For 11 crystals of space group Cmm2, the table gives the minimum optical phonon frequency and shear modulus. The values come from calculations with PET-MAD-S 1.6, carried out in UPET 0.3.1.

| crystal | min. optical phonon at Γ (cm⁻¹) | shear modulus (GPa) |
|---|---|---|
| HfSiGe2O8 | 104.9 | 146 |
| SiGe2SnO8 | 162.5 | 142 |
| WSiGe2O8 | 164.0 | 135 |
| TiGe2SnO8 | 118.7 | 123 |
| NbWMo2 | 93.5 | 88 |
| AlGa3P2N2 | 131.7 | 68 |
| NaYCu5Ir5 | 63.7 | 59 |
| Si3Ge2PbC2 | 60.8 | 49 |
| Li2Zn5Pt5 | 37.4 | 46 |
| TaCu3As2I2 | 50.0 | 18 |
| Ta2Si2Ge3C | 37.6 | 15 |

On the whole, the crystals with the higher minimum optical phonon frequency are also those with the higher shear modulus. The tendency does not hold for WSiGe2O8 and HfSiGe2O8. Although the minimum optical phonon frequency is higher for WSiGe2O8, at 164.0 cm⁻¹ compared with 104.9 cm⁻¹, its shear modulus of 135 GPa is lower than the 146 GPa of HfSiGe2O8.